For 8 crystals of space group I4/mmm, I give the density of states near the Fermi level, volume per atom, density and Fermi velocity below. These are calculated values, obtained with PBEsol as implemented in CP2K.

| crystal | DOS within 0.2 eV of the Fermi level (states/eV per atom) | volume per atom (Å³) | density (g/cm³) | mean Fermi velocity (×10⁵ m/s) |
|---|---|---|---|---|
| Cr2Al | 0.864 | 12.3 | 5.91 | 2.71 |
| RuSi2 | 0.654 | 13.1 | 6.64 | 4.71 |
| Al3Cu | 0.337 | 15.0 | 4.00 | 12.83 |
| TaPd3 | 0.349 | 15.0 | 13.83 | 5.36 |
| AlMo2 | 0.789 | 15.4 | 7.85 | 3.45 |
| HfSi2 | 0.642 | 15.9 | 8.19 | 5.67 |
| TaGe2 | 0.280 | 16.3 | 11.10 | 7.82 |
| ZrAu2 | 0.517 | 18.3 | 14.69 | 2.56 |

The volume per atom is largest for ZrAu2 and smallest for Cr2Al, at 18.3 Å³ and 12.3 Å³ respectively. On the whole, the volume per atom follows the density: a higher density mostly comes with a larger volume per atom. I note an exception in TaPd3 and HfSi2. The density is 13.83 g/cm³ for TaPd3 and 8.19 g/cm³ for HfSi2, and the volume per atom is 15.0 Å³ and 15.9 Å³, so the volume per atom of TaPd3 is smaller. Density equals the mean atomic mass divided by the volume per atom. With mass in u and volume in Å³, multiplying by 1.6605 gives g/cm³.